Below are 10 films with (010) faces that contain germanium with their mean nearest-neighbour distance and work function. All values are calculated: PBEsol, run in GPAW.

| crystal | crystal structure | film | mean nearest-neighbour distance (Å) | work function (eV) |
|---|---|---|---|---|
| Ca2AgGe(010) | Amm2 | 7.7 Å | 2.812 | 3.02 |
| VGeSn(010) | Fdd2 | 11.2 Å | 2.599 | 4.34 |
| NbWSi2Ge2(010) | Cm | 6.6 Å | 2.564 | 4.57 |
| Pt3Ge(010) | C2/m | 7.8 Å | 2.461 | 5.30 |
| PdGe(010) | Pnma | 5.4 Å | 2.455 | 4.50 |
| TiNiGe(010) | Pnma | 5.6 Å | 2.396 | 4.59 |
| Ni2Ge(010) | Pnma | 3.8 Å | 2.393 | 4.80 |
| Pt2SiGe(010) | Pmc2_1 | 6.0 Å | 2.374 | 4.84 |
| Si6Ge3C(010) | Cm | 5.6 Å | 2.197 | 4.86 |
| Si3GeSnC3(010) | Cm | 3.4 Å | 1.903 | 4.83 |

Crystals with a larger work function mostly have a smaller mean nearest-neighbour distance. Pt3Ge(010) and Ni2Ge(010) go against this. Pt3Ge(010) has the larger work function (5.30 eV against 4.80 eV), yet its mean nearest-neighbour distance is larger: 2.461 Å against 2.393 Å. The mean nearest-neighbour distance is largest for Ca2AgGe(010), with 2.812 Å, and smallest for Si3GeSnC3(010), with 1.903 Å.